The densities of states near the Fermi level of 11 crystals of four elements were computed at the TASK level with VASP 6.6.1. The table below gives the results. All structures were taken from prior relaxations with r2SCAN. The mean atomic masses were derived from the formulas alone.

```
crystal     structure  mean atomic mass (u)  DOS within 0.2 eV of the Fermi level (states/eV per atom)
MgCdPb2Sb4        I-4                129.77                                                      0.020
Al3InAsN3          Pm                 39.09                                                      0.022
InBPN          Pmc2_1                 42.65                                                      0.049
Ga2InSb2P        P3m1                 88.13                                                      0.050
In5As2PN2         R3m                 78.29                                                      0.087
Al3InSbN3          Pm                 44.94                                                      0.159
Nb4MoCN4         P3m1                 53.56                                                      0.214
BaSrNb2O6       Fm-3m                 50.68                                                      0.240
TaNb4CN4         P3m1                 62.06                                                      0.266
MgHg2Se2S        P3m1                102.58                                                      0.286
GaBAsN           Pmm2                 42.37                                                      0.330
```

No clear relation between the density of states near the Fermi level and the mean atomic mass appeared in this table. The mean density of states near the Fermi level was 0.073 states/eV per atom for the 5 crystals that contain indium and 0.226 states/eV per atom for all other entries.